**Band gap and lattice parameter a of crystals of space group R-3c that contain fluorine**

For 11 crystals of space group R-3c that contain fluorine, band gap and lattice parameter a were computed at the PBEsol level with VASP 6.6.1, as listed below. Mean atomic mass needs no calculation. The formula fixes it.

```
crystal,mean atomic mass (u),band gap (eV),a (Å)
MoF3,38,1.5,5.35
FeF3,28,1.6,5.21
Na2F3,21,0.0,5.97
IrF3,62,1.0,4.94
Cu2F3,37,0.0,5.24
VF3,27,0.0,5.10
ScF3,25,6.2,5.68
YF3,36,7.3,6.12
Ag2F3,55,0.0,5.59
KBe2BO3F2,17,6.2,4.43
PdF3,41,0.0,5.08
```

YF3 has the largest lattice parameter a in the table, 6.12 Å, and KBe2BO3F2 the smallest, 4.43 Å. Sorting by lattice parameter a gives no recognizable pattern in band gap.